Maximum zone-centre phonon frequency without LO shift and volume per atom for a set of crystals that contain aluminium

I calculated maximum zone-centre phonon frequency without LO shift and volume per atom for 10 crystals that contain aluminium with PW91, using VASP 6.6.1. The results are collected in the table below.

```
crystal    structure  max. phonon at Γ, no LO shift (cm⁻¹)  volume per atom (Å³)
YAl3           Fm-3m                                 238.0                 20.27
AlCu2Pt      Heusler                                 238.4                 13.56
Al2CuRu       P4/mmm                                 394.8                 13.51
NbMnAlCo       F-43m                                 320.9                 13.13
AlCu2Ru      Heusler                                 258.1                 13.08
ScAl2GaN4      P-42m                                 690.9                 11.88
AlFe3          Fm-3m                                 352.3                 11.77
ScAlN2        P4/mmm                                 619.3                 10.19
ScAl3N4        Pm-3m                                 692.7                  9.38
Al2O3            R3m                                 827.5                  9.29
```

The largest volume per atom in the table belongs to YAl3 (20.27 Å³), the smallest to Al2O3 (9.29 Å³). As a rule, the maximum zone-centre phonon frequency without LO shift is lower where the volume per atom is larger, though not in every case. This does not hold for Al2CuRu and AlCu2Ru. Although Al2CuRu has the larger volume per atom (13.51 Å³ against 13.08 Å³), its maximum zone-centre phonon frequency without LO shift of 394.8 cm⁻¹ is higher than that of AlCu2Ru, 258.1 cm⁻¹. Averaged over the 3 crystals that contain nitrogen, the volume per atom is 10.48 Å³, against 13.52 Å³ for the remaining ones. The volume per atom hardly separates ScAl2GaN4 from AlFe3 (11.88 Å³ against 11.77 Å³). The maximum zone-centre phonon frequency without LO shift, however, does: 690.9 cm⁻¹ for ScAl2GaN4, 352.3 cm⁻¹ for AlFe3.